### Calculated maximum zone-centre phonon frequency without LO shift, lattice parameter a, Fermi velocity and density of crystals with the Heusler structure that contain gold

Here we look at 6 crystals with the Heusler structure that contain gold. For each one, the maximum zone-centre phonon frequency without LO shift, lattice parameter a, Fermi velocity and density were calculated with PBEsol, using the unnamed code.

| crystal | max. phonon at Γ, no LO shift (cm⁻¹) | a (Å) | mean Fermi velocity (×10⁵ m/s) | density (g/cm³) |
|---|---|---|---|---|
| AlCu2Au | 240 | 6.01 | 12.37 | 10.752 |
| Al2CoAu | 298 | 6.01 | 5.13 | 9.489 |
| Zn2CuAu | 172 | 6.06 | 13.72 | 11.661 |
| Zn2AgAu | 156 | 6.24 | 14.30 | 11.908 |
| ScZn2Au | 250 | 6.32 | 6.58 | 9.825 |
| AuPd2Sn | 162 | 6.41 | 9.30 | 13.326 |

Broadly speaking, where the density is higher, the maximum zone-centre phonon frequency without LO shift is lower. Not every pair follows this. The maximum zone-centre phonon frequency without LO shift of AuPd2Sn (162 cm⁻¹) is higher than that of Zn2AgAu (156 cm⁻¹), even though AuPd2Sn has a higher density, 13.326 g/cm³ against 11.908 g/cm³. Of the crystals in the table, AuPd2Sn has the highest density, at 13.326 g/cm³, and Al2CoAu has the lowest, at 9.489 g/cm³.